This table gives density of states near the Fermi level and distance to the site's neighbours for 7 point defects in crystals that contain sulfur. The values are not measured. They were calculated with PBE, using Quantum ESPRESSO 7.5.

```
crystal,crystal structure,defect,DOS within 0.4 eV of the Fermi level (states/eV per atom),mean distance to neighbours (Å)
TaWS4,–,"6.25% Cl, sheet",0.34,2.53
Cd4Se3S,Pm-3m,25% In,0.14,2.85
TaMoS4,–,"6.25% P, sheet",0.49,2.44
NiS,NiAs type,16.7% Au,0.73,2.61
ScS,R-3m,"6.25% Ti, +3% biaxial strain in the (111) plane",0.62,2.60
ZrHfS3O,Amm2,"F-doped, cell of 24 atoms",0.13,2.36
WSn3S8,R-3m,16.7% In,0.27,2.70
```

The density of states near the Fermi level does not follow the distance to the site's neighbours in any clear way for these crystals. Cd4Se3S with 25% In has the largest distance to the site's neighbours, 2.85 Å. F-doped ZrHfS3O has the smallest, 2.36 Å.